The mean nearest-neighbour distance and density of crystals of space group Ibam from calculation

I ran MACE-MPA-0 calculations in MACE for 7 crystals of space group Ibam, and the table gives their mean nearest-neighbour distance and density.

| crystal | mean nearest-neighbour distance (Å) | density (g/cm³) |
|---|---|---|
| Li3FeN2 | 2.0206 | 3.124 |
| Rb2MnS2 | 2.8078 | 3.168 |
| K2GeAs2 | 2.8376 | 3.181 |
| Sr2SCl2 | 2.8935 | 2.671 |
| Sr2SBr2 | 2.9489 | 3.311 |
| Sr2SI2 | 3.0347 | 3.812 |
| Ba2ZnBi2 | 3.1143 | 6.523 |

Of the crystals in the table, Ba2ZnBi2 has the largest mean nearest-neighbour distance, at 3.1143 Å, and Li3FeN2 has the smallest mean nearest-neighbour distance, at 2.0206 Å. The mean nearest-neighbour distance and the density tend to move together in this set: crystals with a larger mean nearest-neighbour distance usually have a higher density. Sr2SCl2 does not follow this: its mean nearest-neighbour distance is larger than that of Rb2MnS2 (2.8935 Å against 2.8078 Å), yet its density is lower (2.671 g/cm³ against 3.168 g/cm³).